The c-axis phonon-limited resistivity at 300 K and formation energy of crystals of space group P6_3/mmc

Calculations with r2SCAN in the unnamed plane-wave code gave the c-axis phonon-limited resistivity at 300 K and formation energy of 14 crystals of space group P6_3/mmc, which are collected in the table below. Unlike the other columns, the mean atomic mass was taken from the formula rather than calculated.

| crystal | c-axis phonon-limited resistivity at 300 K (μΩ cm) | formation energy (eV/atom) | mean atomic mass (u) |
|---|---|---|---|
| Ti3GaN2 | 87.89 | -1.5320 | 40.2 |
| Ti3AlN2 | 77.06 | -1.5169 | 33.1 |
| Ti3InN2 | 79.91 | -1.4521 | 47.7 |
| Zr2InN | 34.55 | -1.2292 | 77.8 |
| TiNb2AlC2 | 60.25 | -0.7973 | 47.4 |
| LaZnSi | 82.02 | -0.7267 | 77.5 |
| Nb2AlC | 60.02 | -0.6290 | 56.2 |
| Nb2Al3Ni | 8.91 | -0.5812 | 54.2 |
| VIr3 | 9.31 | -0.5497 | 156.9 |
| VRh3 | 11.55 | -0.4246 | 89.9 |
| NbNi3 | 33.57 | -0.2665 | 67.2 |
| Ti2In | 43.01 | -0.1908 | 70.2 |
| Ru3Mo | 15.27 | -0.0539 | 99.8 |
| Ag3Au | 2.83 | -0.0514 | 130.1 |

No crystal in the table exceeded Ti3GaN2 in c-axis phonon-limited resistivity at 300 K (87.89 μΩ cm), and none fell below Ag3Au (2.83 μΩ cm). On the whole, where the formation energy was higher, the c-axis phonon-limited resistivity at 300 K was lower. One exception was Ti2In, whose formation energy of -0.1908 eV/atom was higher than the -0.5812 eV/atom of Nb2Al3Ni, while its c-axis phonon-limited resistivity at 300 K, 43.01 μΩ cm, was higher than that of Nb2Al3Ni, 8.91 μΩ cm.